Crystals of space group R3: minimum direct gaps

Below are 9 crystals of space group R3. The minimum direct gaps shown for them are BLYP results from Quantum ESPRESSO. One point on the geometry. The structures come from an earlier relaxation with PBE. The mean atomic mass is given by the composition. The calculations do not produce it.

```
crystal     mean atomic mass (u)  minimum direct gap (eV)
Y2ScInO6                    43.4                     3.92
ScInBi2O6                   67.4                     3.28
La2ScInO6                   53.4                     4.22
Cd2GeSnO6                   51.2                     0.72
LaSc2AlO6                   35.2                     4.39
ScGa2InO6                   39.5                     2.79
ScAlGaInO6                  35.2                     3.32
ScAl2InO6                   31.0                     3.53
Sc2AlBiO6                   42.2                     2.73
```

LaSc2AlO6 has the largest minimum direct gap here, 4.39 eV. Cd2GeSnO6 has the smallest, 0.72 eV. Sorting by minimum direct gap does not sort the mean atomic mass. The two look unrelated in this set of crystals. Take ScInBi2O6 and ScAlGaInO6. The minimum direct gap barely differs, 3.28 eV versus 3.32 eV. The mean atomic mass does differ, 67.4 u versus 35.2 u.